What this table holds is the surface energy, ionisation energy and mean nearest-neighbour distance of 9 films with (100) faces that contain oxygen. None of it is measured: every value comes from PBEsol calculations run in VASP.

\begin{tabular}{lrrrrr}
\hline
crystal & crystal structure & film & surface energy (J/m²) & ionisation energy (eV) & mean nearest-neighbour distance (Å) \\
\hline
SiO2(100) & P2\_1 & 4.4 Å & 0.570 & 8.37 & 1.633 \\
AlCuO2(100) & Pna2\_1 & 10.4 Å & 1.017 & 5.27 & 1.771 \\
Mg4ZnO5(100) & C2/m & 4.3 Å & 3.065 & 4.38 & 1.860 \\
Nb2O5(100) & C2/m & 12.9 Å & 0.725 & 5.79 & 1.865 \\
TiO2(100) & P4\_2/mnm & 6.9 Å & 0.928 & 7.80 & 1.869 \\
Li3AlGa2O6(100) & C2/m & 12.6 Å & 2.244 & 5.20 & 1.871 \\
ZrHfO4(100) & P2\_1 & 15.1 Å & 1.896 & 7.10 & 2.059 \\
SrHfO3(100) & I4/mcm & 5.7 Å & 1.191 & 5.34 & 2.076 \\
SnPbOF2(100) & Pmmn & 15.9 Å & 0.293 & 5.91 & 2.244 \\
\hline
\end{tabular}

Looking across the table, a higher ionisation energy tends to come with a lower surface energy. The tendency does not hold for every pair. TiO2(100) has the higher ionisation energy (7.80 eV against 5.91 eV for SnPbOF2(100)), yet its surface energy of 0.928 J/m² is higher than that of SnPbOF2(100), at 0.293 J/m².